## Calculated band gaps for crystals of space group Cc

For 12 crystals of space group Cc, we calculated the band gaps with G0W0@PBE, using VASP 6.6.1. The results are collected in the following table. The structures used here come from an earlier relaxation with PBEsol. The mean atomic mass is taken from the formula of each crystal rather than from the calculations.

```
crystal  mean atomic mass (u)  band gap (eV)
Al3AsP2                 36.30          2.173
Ga3As2P                 65.00          1.751
AlGaSe3                 66.72          2.596
TiSiN2O                 23.99          4.357
Al2Te3                  87.35          2.029
AlGa2N3                 34.74          3.840
SiGeN2O                 28.95          5.966
Al2S3                   30.03          4.365
TiGeN2O                 32.90          4.356
Al2GaP3                 36.10          2.238
YAlGaN3                 37.94          3.528
SiO2                    20.03          8.702
```

On the whole, a higher mean atomic mass tends to come with a smaller band gap. This does not hold for AlGaSe3 and Al3AsP2. The mean atomic mass of AlGaSe3 is higher (66.72 u against 36.30 u), but its band gap of 2.596 eV is larger than the 2.173 eV of Al3AsP2.